Surface energy and work function of films that contain yttrium

The surface energy and work function of 14 films that contain yttrium were calculated with PBE in GPAW and are tabulated below.

| crystal | crystal structure | film | surface energy (J/m²) | work function (eV) |
|---|---|---|---|---|
| YBi(001) | rock salt | 9.5 Å | 0.487 | 3.795 |
| NaYBi(100) | I4/mmm | 6.7 Å | 0.742 | 3.247 |
| YTlGe(010) | Cmcm | 15.5 Å | 0.853 | 3.484 |
| YGe(010) | Cmcm | 16.1 Å | 0.953 | 2.585 |
| Y3Ag2(100) | P4/mbm | 12.5 Å | 0.958 | 3.432 |
| LuYBiAs(11-20) | R3m | 8.4 Å | 1.018 | 3.935 |
| Y3Al2(100) | P4_2/mnm | 16.5 Å | 1.189 | 3.242 |
| LuY2Ni3Sb3(11-20) | P3m1 | 6.7 Å | 1.260 | 3.766 |
| Y2C(11-20) | R-3m | 9.0 Å | 1.292 | 2.751 |
| NaYZnN2(100) | I4mm | 5.3 Å | 1.296 | 3.422 |
| YAlNi(10-10) | P-62m | 18.1 Å | 1.483 | 3.029 |
| YSc2In2N5(100) | C2/m | 4.7 Å | 1.951 | 5.019 |
| YRe2(10-10) | P6_3/mmc | 9.4 Å | 2.016 | 3.121 |
| YSc4N5(100) | C2/m | 4.7 Å | 3.064 | 3.785 |

The work function ranges from 2.585 eV for YGe(010) to 5.019 eV for YSc2In2N5(100). The table shows no clear relation between surface energy and work function. Averaged over the 3 crystals that contain nitrogen, the work function is 4.075 eV, compared with 3.308 eV for the rest.